Calculations with r2SCAN in the unnamed code gave the gap between filled and empty levels and change in volume per atom of 12 point defects in crystals that contain tantalum. These values are collected in the table.

<table>
<tr><th>crystal</th><th>crystal structure</th><th>defect</th><th>gap between filled and empty levels (eV)</th><th>change in volume (%)</th></tr>
<tr><td>ScTaO4</td><td>P2/c</td><td>Ca-doped, cell of 24 atoms</td><td>0.0</td><td>3.25</td></tr>
<tr><td>LuTa2InO8</td><td>P2</td><td>Hf-doped, cell of 48 atoms</td><td>0.0</td><td>-0.26</td></tr>
<tr><td>Sr4TaAlO8</td><td>C2/m</td><td>12.5% N</td><td>1.3</td><td>1.50</td></tr>
<tr><td>TaAs</td><td>I4_1md</td><td>Si-doped, cell of 36 atoms</td><td>0.0</td><td>-0.26</td></tr>
<tr><td>TaCu3Te4</td><td>P-43m</td><td>Bi-doped, cell of 32 atoms</td><td>0.0</td><td>0.10</td></tr>
<tr><td>Ta2O5</td><td>C2/c</td><td>12.5% Ir</td><td>0.3</td><td>-0.78</td></tr>
<tr><td>Ba2LaTaO6</td><td>R-3</td><td>N-doped, cell of 30 atoms</td><td>1.0</td><td>0.60</td></tr>
<tr><td>Li7TaO6</td><td>R3</td><td>Zn-doped, cell of 28 atoms</td><td>0.8</td><td>4.48</td></tr>
<tr><td>LiTaO3</td><td>R3c</td><td>25% Ga</td><td>0.2</td><td>-0.55</td></tr>
<tr><td>KTaO3</td><td>cubic perovskite</td><td>F-doped, cell of 35 atoms</td><td>0.0</td><td>0.81</td></tr>
<tr><td>TaNbO5</td><td>Immm</td><td>W-doped, cell of 28 atoms</td><td>0.0</td><td>-0.54</td></tr>
<tr><td>TaNbAl2O8</td><td>Pnc2</td><td>W-doped, cell of 48 atoms</td><td>0.2</td><td>-0.17</td></tr>
</table>

Knowing the change in volume per atom of a crystal in this table says little about its gap between filled and empty levels. The change in volume per atom ranges from -0.78 % for Ta2O5 with 12.5% Ir to 4.48 % for Zn-doped Li7TaO6.